Density of states near the Fermi level, maximum atomic spin moment and degree of spin polarisation near the Fermi level of crystals that contain silicon

For 7 crystals that contain silicon, the following table gives the density of states near the Fermi level, maximum atomic spin moment and degree of spin polarisation near the Fermi level as calculated with rSCAN in VASP 6.6.1. All calculations start from crystal structures relaxed with PBEsol. The mean atomic mass is fixed by the formula, so it is not a calculated result like the rest.

```
crystal,structure,DOS within 0.2 eV of the Fermi level (states/eV per atom),max. spin moment of an atom (μB),degree of spin polarisation (%),mean atomic mass (u)
CrFeSi2,P2_1,0.56,1.15,43,41.0
FeCuSi2,Pmn2_1,0.18,1.21,95,43.9
VSiSnC,P3m1,0.34,2.55,42,52.4
Ti3Co3SiGe2,P-62m,0.64,0.46,16,54.9
NbFeCoSi,F-43m,0.22,1.21,96,58.9
Nb3Co3SiGe2,P-62m,0.66,0.74,12,69.9
VPtSi,P6_3/mmc,0.59,2.04,41,91.4
```

The density of states near the Fermi level and the degree of spin polarisation near the Fermi level mostly pull in opposite directions here: a higher density of states near the Fermi level usually comes with a lower degree of spin polarisation near the Fermi level. CrFeSi2 goes against this: its density of states near the Fermi level is higher than that of VSiSnC (0.56 states/eV per atom against 0.34 states/eV per atom), yet its degree of spin polarisation near the Fermi level is higher (43 % against 42 %). The density of states near the Fermi level ranges from 0.18 states/eV per atom for FeCuSi2 up to 0.66 states/eV per atom for Nb3Co3SiGe2.